### Net spin moments per atom across crystals of four elements

The net spin moments per atom below are computed values. We got them with LDA in VASP, for 11 crystals of four elements. The geometries here were relaxed with r2SCAN first. These calculations used them as they were. The mean atomic mass is here for reference. It's fixed by the formula, not computed.

```
crystal            net moment per atom (μB)  mean atomic mass (u)
FeCoRuGe (P3m1)                        1.10                 72.12
FeCoRuGe (F-43m)                       1.11                 72.12
Ba2LaRuO6 (C2/m)                       0.29                 61.06
Ba2LaRuO6 (P-1)                        0.29                 61.06
Sr2HfRuO6 (I4/m)                       0.20                 55.08
Sr2GaOsO6 (Fm-3m)                      0.15                 53.12
Sr4MnCuO6 (C2/m)                       0.33                 47.08
HfTiV2O8 (Pm)                          0.17                 38.02
Ti3CrCN3 (Cm)                          0.20                 31.20
TiNbCr2O8 (Cmmm)                       0.42                 31.06
Ti2CoNiO6 (R3)                         0.50                 30.94
```

In this set of crystals, the mean atomic mass and the net spin moment per atom don't show a clear connection. For the net spin moment per atom, the two ends are FeCoRuGe (F-43m) at 1.11 μB and Sr2GaOsO6 at 0.15 μB. There are 3 crystals here that contain cobalt. On average their net spin moment per atom is 0.90 μB, against 0.26 μB for the remaining ones.